# Density, volume per atom, formation energy and extinction coefficient at 589 nm of crystals that contain indium: calculated values

Using VASP 6.6.1 with PBEsol, I calculated the density, volume per atom, formation energy and extinction coefficient at 589 nm of 16 crystals that contain indium, and these are the values.

| crystal | structure | density (g/cm³) | volume per atom (Å³) | formation energy (eV/atom) | extinction coefficient at 589 nm |
|---|---|---|---|---|---|
| LaInO3 | cubic perovskite | 7.144 | 14.026 | -2.301 | 0.003 |
| MgZnGa2In2O8 | Pm | 5.948 | 11.700 | -1.921 | 0.129 |
| Sc2In2N3F3 | C2 | 5.161 | 13.466 | -1.798 | 0.081 |
| Sc2In2P3F3 | C2 | 3.907 | 19.953 | -1.677 | 1.313 |
| ZnGa2In2CdO8 | Pm | 6.536 | 12.247 | -1.658 | 0.214 |
| ZnGa2In2CuO8 | Pm | 6.367 | 11.662 | -1.563 | 0.231 |
| Ga3InS6 | P1 | 3.869 | 22.162 | -0.652 | 0.051 |
| GaInS3 | Cc | 3.932 | 23.709 | -0.605 | 0.129 |
| GaIn3S6 | P1 | 4.062 | 24.794 | -0.570 | 0.179 |
| CuInS2 | P-4m2 | 4.842 | 20.789 | -0.511 | 0.836 |
| InCuSe2 | P-4m2 | 5.782 | 24.145 | -0.408 | 1.017 |
| AlGa4In3P8 | Pm | 4.234 | 22.015 | -0.327 | 0.226 |
| ScInC3N6 | Cm | 3.783 | 11.167 | -0.314 | 0.266 |
| AlGa4In3As8 | Pm | 5.239 | 24.756 | -0.252 | 0.727 |
| In3Os | P4_2/mnm | 9.932 | 22.349 | 0.020 | 1.623 |
| In12FeOs3 | Amm2 | 9.511 | 21.872 | 0.022 | 1.843 |

Of all entries, In12FeOs3 shows the highest extinction coefficient at 589 nm, at 1.843, while the lowest extinction coefficient at 589 nm belongs to LaInO3, at 0.003. Most crystals with a higher formation energy also have a higher extinction coefficient at 589 nm. An exception to this tendency: AlGa4In3P8 has a formation energy of -0.327 eV/atom, above the -1.677 eV/atom of Sc2In2P3F3, but its extinction coefficient at 589 nm (0.226) is lower than that of Sc2In2P3F3 (1.313). For Sc2In2P3F3 the formation energy is -1.677 eV/atom and the extinction coefficient at 589 nm 1.313. For ZnGa2In2CdO8 the formation energy is similar at -1.658 eV/atom, but the extinction coefficient at 589 nm is clearly different at 0.214.